## Calculated basal-plane Drude plasma energy, phonon-limited resistivity at 300 K and electron–phonon coupling constant of crystals that contain molybdenum

The table below summarises the basal-plane Drude plasma energy, phonon-limited resistivity at 300 K and electron–phonon coupling constant of 10 crystals that contain molybdenum. All values were obtained from PBEsol calculations performed in the unnamed code.

| crystal | basal-plane Drude plasma energy (eV) | resistivity from phonons at 300 K (μΩ cm) | electron–phonon coupling λ |
|---|---|---|---|
| WMoGe (R3m) | 4.063 | 59.71 | 0.841 |
| VMoC (I-4m2) | 4.279 | 43.92 | 0.552 |
| TaMo2CN2 (P-6m2) | 4.311 | 14.81 | 0.292 |
| Nb2MoN3 (P-6m2) | 4.349 | 43.35 | 0.892 |
| TaW2Mo (P4mm) | 7.274 | 3.96 | 0.201 |
| V3Mo (P4/mmm) | 7.393 | 18.38 | 1.015 |
| Nb2Mo3 (I4/mmm) | 7.546 | 4.95 | 0.261 |
| TaMo3 (P4/mmm) | 7.780 | 4.39 | 0.259 |
| WMo2 (P4/mmm) | 7.970 | 6.08 | 0.377 |
| Ta2NbMo3 (P4/mmm) | 8.112 | 4.49 | 0.261 |

V3Mo shows the largest electron–phonon coupling constant of the set (1.015). At the other end lies TaW2Mo, with 0.201. In broad terms, the electron–phonon coupling constant tends to be larger where the phonon-limited resistivity at 300 K is higher. Comparing WMoGe with V3Mo illustrates a departure from the trend. With a phonon-limited resistivity at 300 K of 59.71 μΩ cm against 18.38 μΩ cm, WMoGe might be expected to follow the pattern, yet its electron–phonon coupling constant of 0.841 is smaller than the 1.015 found for V3Mo. The 4 crystals that contain tantalum have a mean electron–phonon coupling constant of 0.253, compared with 0.656 for the remainder.